### Electron affinity, ionisation energy and band gap of films that contain carbon

For 12 films that contain carbon we calculated the electron affinity, ionisation energy and band gap with PBEsol, using Quantum ESPRESSO 7.5, and collected the results in the table below.

```
crystal           crystal structure                     film  electron affinity (eV)  ionisation energy (eV)  band gap (eV)
SiC3(11-20)                     R3m                    5.6 Å                    4.67                   5.114            0.4
ZnSiCS(11-20)                   R3m                    9.9 Å                    4.01                   5.024            1.0
MgCd2C3N6(010)                 C2/m                   15.5 Å                    2.66                   4.958            2.3
In2TeC(11-20)                   R3m                    7.9 Å                    4.18                   4.870            0.7
Si3Ge3SnC(010)                   Cm                    7.7 Å                    4.73                   4.752            0.0
SnC(110)                zinc blende          7.1 Å, H-capped                    2.47                   4.576            2.1
Si2GeSnC2(11-20)               P3m1                    7.0 Å                    4.30                   4.435            0.0
GeSn2C(11-20)                   R3m                    7.8 Å                    4.13                   4.286            0.2
Mg3NiC4(010)                   Immm                    4.3 Å                    3.35                   4.014            0.7
HfSiC2(11-20)                   R3m                    6.6 Å                    3.01                   3.862            0.8
K2PtC2(11-20)                     –   10 Å, K at the surface                    1.75                   2.349            0.6
CsKPtC2(11-20)                    –  10 Å, Cs at the surface                    1.11                   1.991            0.9
```

As a rule, the electron affinity is smaller where the band gap is larger. This is a tendency, not a strict law. ZnSiCS(11-20) and K2PtC2(11-20) are an example where the tendency fails: the band gap of ZnSiCS(11-20) is larger (1.0 eV against 0.6 eV), and still its electron affinity, 4.01 eV, is larger than the 1.75 eV found for K2PtC2(11-20). Si3Ge3SnC(010) has the largest electron affinity in the table, at 4.73 eV. The smallest electron affinity belongs to CsKPtC2(11-20), at 1.11 eV.